# Results for crystals of three elements: Poisson's ratio, transverse speed of sound, volume per atom and elastic constant C12

The table covers 13 crystals of three elements. Their Poisson's ratio, transverse speed of sound, volume per atom and elastic constant C12 were obtained from calculations with PET-OMat-S in UPET 0.3.1.

| crystal | structure | Poisson's ratio | transverse speed of sound (km/s) | volume per atom (Å³) | C12 (GPa) |
|---|---|---|---|---|---|
| TaNbN2 | P-6 | 0.259 | 3.97 | 11.69 | 213.14 |
| MnFeCo2 | P4/mmm | 0.262 | 3.33 | 11.71 | 67.21 |
| FeCo4Ni3 | P3m1 | 0.275 | 3.06 | 10.79 | 130.68 |
| Fe5Co3Pd2 | P4/mmm | 0.316 | 2.81 | 12.44 | 114.34 |
| MgVAs2 | P6_3/mmc | 0.278 | 2.74 | 18.01 | 41.06 |
| Ti2AlCu | I4/mmm | 0.356 | 2.74 | 15.20 | 95.90 |
| TaFeRu2 | Heusler | 0.328 | 2.66 | 14.72 | 181.63 |
| K3SF | Pm-3m | 0.241 | 2.63 | 26.46 | 7.35 |
| LaNi3Sn2 | P6/mmm | 0.307 | 2.35 | 18.70 | 68.63 |
| TaNbW2 | P4/mmm | 0.379 | 1.97 | 17.10 | 203.98 |
| EuPd2Ge2 | P4/nmm | 0.379 | 1.65 | 19.65 | 56.48 |
| ZnPd4Pb | P-6m2 | 0.420 | 1.36 | 16.79 | 140.98 |
| YPtSn | half-Heusler | 0.416 | 1.29 | 24.58 | 66.47 |

The highest Poisson's ratio belongs to ZnPd4Pb and the lowest Poisson's ratio to K3SF. Where the transverse speed of sound is higher, the Poisson's ratio is usually lower. The trend does not hold for Fe5Co3Pd2 compared with K3SF. With a transverse speed of sound of 2.81 km/s against 2.63 km/s, Fe5Co3Pd2 still has the higher Poisson's ratio, 0.316 against 0.241.